Using CP2K with PBE, we computed the density of states near the Fermi level and formation energy of 9 crystals that contain silicon. The table gives the values.

```
crystal,structure,DOS within 0.2 eV of the Fermi level (states/eV per atom),formation energy (eV/atom)
LiRh2Si2,P4/mbm,0.2,-0.7228
Ni6Si2B,P-62m,0.5,-0.4546
Ta2MoSi6,Immm,0.3,-0.4401
CoPt2Si6,P-3m1,0.2,-0.4010
Ta3Co3SiGe2,P-6,0.8,-0.3772
CaZrSi2Sb2,Imm2,0.6,-0.1528
TaSi,I-4m2,0.5,0.1511
Si4Pb,I-4m2,0.1,0.2581
Si5Pb3,P3m1,0.3,0.3030
```

Si5Pb3 came out with the highest formation energy, 0.3030 eV/atom, while LiRh2Si2 had the lowest formation energy, -0.7228 eV/atom. We found no clear connection between the formation energy and the density of states near the Fermi level of these crystals.